We report the calculated surface energy, electron affinity, band gap and ionisation energy of 12 films with (010) faces. All values come from PBEsol runs in Quantum ESPRESSO 7.5.

```
crystal           crystal structure    film  surface energy (J/m²)  electron affinity (eV)  band gap (eV)  ionisation energy (eV)
Pb4Te2SeS(010)                 C2/m  11.0 Å                   0.46                    4.33           0.17                   4.507
AlB3PN3(010)                     Cm   7.0 Å                   1.18                    4.22           0.87                   5.085
Cd3SeS2(010)                   Imm2   6.3 Å                   0.45                    4.17           1.49                   5.652
CuAsS(010)                     Pnma   5.6 Å                   0.50                    4.09           0.87                   4.959
Ga3SbAsP(010)                    Cm   8.1 Å                   0.64                    4.07           0.86                   4.931
MgZn2O3(010)                   Imm2   4.8 Å                   1.09                    4.02           1.92                   5.934
Ge3Sn2Te3S2(010)                 Cm   4.1 Å                   0.24                    3.80           1.01                   4.803
Mg4TeSe3(010)                    Cm  10.8 Å                   0.41                    3.50           2.53                   6.021
HfO2(010)                    Pca2_1  10.0 Å                   2.00                    3.47           3.64                   7.111
Li2AgCl3(010)                  Immm   7.9 Å                   0.18                    2.78           2.98                   5.761
ScAlGaN3(010)                  Imm2   6.5 Å                   1.12                    2.66           1.88                   4.538
CaH2(010)                      Pnma   7.1 Å                   0.75                    1.40           2.96                   4.355
```

A larger band gap mostly goes with a smaller electron affinity. The trend does not hold for Cd3SeS2(010) and Ga3SbAsP(010). Although the band gap of Cd3SeS2(010) is larger (1.49 eV versus 0.86 eV), its electron affinity, 4.17 eV, is larger than that of Ga3SbAsP(010), 4.07 eV.